# Crystals of three elements: calculated densities of states at the Fermi level

The following values of densities of states at the Fermi level for 8 crystals of three elements are calculated, not measured. The calculations used MS2 as implemented in VASP. These calculations start from structures that had already been relaxed with PBEsol. No calculation is needed for the mean atomic mass, which is determined by the formula.

| crystal | DOS at the Fermi level (states/eV per atom) | mean atomic mass (u) |
|---|---|---|
| LaCo2As2 (I4/mmm) | 0.42 | 81.32 |
| AgHg2N (P4/mmm) | 0.39 | 130.76 |
| In2AgN (P4/mmm) | 0.38 | 87.88 |
| TaNbN2 (P-6m2) | 0.18 | 75.47 |
| Na2AgN (P4/mmm) | 0.22 | 41.96 |
| LiLa3In4 (I4mm) | 0.84 | 110.37 |
| La3ScIn4 (I4mm) | 0.96 | 115.12 |
| CaLa3In4 (I4mm) | 0.92 | 114.51 |

As a rule, though not always, a higher density of states at the Fermi level comes with a higher mean atomic mass. LiLa3In4 does not follow this pattern: its density of states at the Fermi level is higher than that of AgHg2N (0.84 states/eV per atom against 0.39 states/eV per atom), yet its mean atomic mass is lower (110.37 u against 130.76 u).